For 10 crystals of two elements, we calculated the density, maximum zone-centre phonon frequency without LO shift and volume per atom with PBE+D3 as implemented in CP2K 2026.2.

| crystal | density (g/cm³) | max. phonon at Γ, no LO shift (cm⁻¹) | volume per atom (Å³) |
|---|---|---|---|
| BaSi2 (CdI2 type) | 4.28 | 402.7 | 25.05 |
| Bi2Se3 (R-3m) | 7.48 | 177.9 | 29.09 |
| InAg (WC type) | 9.01 | 155.4 | 20.52 |
| HgS (zinc blende) | 7.43 | 175.6 | 25.99 |
| BaSb2 (P6/mmm) | 5.83 | 95.1 | 36.14 |
| As2Se3 (R-3m) | 5.46 | 250.7 | 23.52 |
| Sb2Te3 (R-3m) | 6.34 | 162.3 | 32.82 |
| Li3Sb (Fm-3m) | 3.56 | 354.4 | 16.65 |
| ZnSe (zinc blende) | 5.24 | 210.6 | 22.86 |
| RbAu (CsCl type) | 6.98 | 76.3 | 33.61 |

A higher density generally goes with a lower maximum zone-centre phonon frequency without LO shift, although not in every case. A departure from this pattern appears for Bi2Se3 and BaSb2. The density is higher for Bi2Se3 (7.48 g/cm³) than for BaSb2 (5.83 g/cm³), yet the maximum zone-centre phonon frequency without LO shift is higher for Bi2Se3 (177.9 cm⁻¹) than for BaSb2 (95.1 cm⁻¹). A further exception is found for InAg relative to RbAu. Its density of 9.01 g/cm³ is higher than the value of 6.98 g/cm³ for RbAu. Its maximum zone-centre phonon frequency without LO shift, however, is higher, at 155.4 cm⁻¹ compared with 76.3 cm⁻¹. The density is highest for InAg and lowest for Li3Sb.